# Density, elastic constant C33, elastic constant C13 and elastic constant C12 of crystals of space group P6_222

Below are density, elastic constant C33, elastic constant C13 and elastic constant C12 of 6 crystals of space group P6_222. None of the values is measured. They were computed in UPET with PET-MAD-S 1.6.

| crystal | density (g/cm³) | C33 (GPa) | C13 (GPa) | C12 (GPa) |
|---|---|---|---|---|
| MoSi2 | 6.361 | 323 | 95.8 | 59 |
| NbGe2 | 8.170 | 348 | 76.5 | 38 |
| TaGe2 | 11.339 | 361 | 75.3 | 42 |
| NbSi2 | 5.700 | 395 | 75.0 | 46 |
| MoPb2 | 12.766 | 193 | 71.0 | 52 |
| NbPb2 | 12.107 | 184 | 66.1 | 45 |

The density spans from 5.700 g/cm³ for NbSi2 to 12.766 g/cm³ for MoPb2. Sorting by density roughly reverses the order by elastic constant C33. The crystals with a higher density mostly show a lower elastic constant C33. Compare TaGe2 with MoSi2. The density of TaGe2 is higher, at 11.339 g/cm³ against 6.361 g/cm³. The elastic constant C33 of TaGe2 is higher, at 361 GPa against 323 GPa. This breaks the trend.